# Volume per atom, refractive index at 589 nm and density of crystals that contain gallium

We collect here the volume per atom, refractive index at 589 nm and density of 9 crystals that contain gallium. Each value was computed with PBEsol using VASP 6.6.1.

```
crystal	volume per atom (Å³)	refractive index at 589 nm	density (g/cm³)
GaInSbAs (P2)	28.40	3.933	5.57
AlGa2Ag3S6 (P31m)	18.19	3.756	5.19
Ga2TeSeS (Cc)	26.57	3.490	4.73
GaInS2 (I4/mcm)	22.20	3.167	4.65
GaInS3 (Cc)	23.71	2.917	3.93
Sc3Ga5N8 (I-4m2)	12.45	2.802	4.97
ScGa3N4 (P-43m)	12.07	2.747	5.33
Li4AlGaRh2 (P-4m2)	13.01	1.729	5.27
Li8AlGa3Rh4 (P-43m)	12.97	1.718	5.63
```

The data show a tendency for the volume per atom and the refractive index at 589 nm to move together. A crystal with a larger volume per atom mostly has a higher refractive index at 589 nm. GaInS3 runs against this tendency when compared with AlGa2Ag3S6. Its volume per atom is larger, with 23.71 Å³ as opposed to 18.19 Å³. Its refractive index at 589 nm, however, is lower, with 2.917 as opposed to 3.756. The 3 crystals that contain aluminium have a mean refractive index at 589 nm of 2.401. The remaining crystals average 3.176. The refractive index at 589 nm ranges from 1.718 for Li8AlGa3Rh4 to 3.933 for GaInSbAs.